### Crystals that contain gallium: density and volume per atom

For 13 crystals that contain gallium we calculated density and volume per atom with optB88-vdW, using CP2K 2026.2, and collected the results in the table. The mean atomic mass is not a result of the calculations. It follows directly from the formula.

```
crystal             density (g/cm³)  volume per atom (Å³)  mean atomic mass (u)
NaGaTe2 (R3m)                   4.4                33.089                  87.0
Al3GaIn2Sb5As (Cm)              4.7                31.272                  88.7
GaIn3As4 (P-43m)                5.2                28.475                  89.2
Ga2In3As5 (I-4m2)               5.2                27.629                  85.9
AlGa3SbAs2P (Pm)                4.6                24.512                  67.3
GaAlAs2 (I-42d)                 4.3                23.829                  61.6
Ga2PN (P-6m2)                   3.7                20.773                  46.1
Ga2B3As5 (R3m)                  5.1                17.910                  54.6
Ga2PN (P-4m2)                   4.7                16.128                  46.1
GaInN2 (P3m1)                   6.3                14.067                  53.1
Li2GaPt (F-43m)                 8.2                14.058                  69.7
ScGaO3 (R3)                     4.8                11.350                  32.5
Sc2Al3GaN6 (Cm)                 4.6                 9.760                  27.1
```

In most pairs, the crystal with the larger volume per atom also has the higher mean atomic mass. Compare Ga2PN (P-6m2) with Li2GaPt. With 20.773 Å³, Ga2PN (P-6m2) has a larger volume per atom than Li2GaPt (14.058 Å³), and still its mean atomic mass of 46.1 u is lower than that of Li2GaPt, which is 69.7 u. A mean volume per atom of 25.605 Å³ holds for the 6 crystals that contain arsenic, compared with 17.032 Å³ for the others.

Whether all of these crystals can be made is not something these calculations tell us, and some are known only on paper.